Here are 6 crystals of space group R-3. The columns show minimum direct gaps. These are calculated values. The method is r2SCAN0, and the program is VASP. Before these calculations, the structures were relaxed. The method for that step was PBE. The atomic mass values are not results of the calculations. They follow from the composition in the formula.

```
crystal    minimum direct gap (eV)  mean atomic mass (u)
La2TiSnO6                     3.18                 54.04
La2TiPbO6                     4.29                 62.89
La2AlGaO6                     7.20                 47.05
La2MgTiO6                     5.96                 44.60
La2TiZnO6                     5.84                 48.71
CaLa2TiO6                     5.97                 46.18
```

Among these crystals, La2AlGaO6 has the largest minimum direct gap. La2TiSnO6 has the smallest one. A larger minimum direct gap mostly goes with a lower mean atomic mass. The link is not strict. An exception is La2AlGaO6 compared with La2MgTiO6. Its minimum direct gap is larger: 7.20 eV versus 5.96 eV. Its mean atomic mass is higher: 47.05 u versus 44.60 u.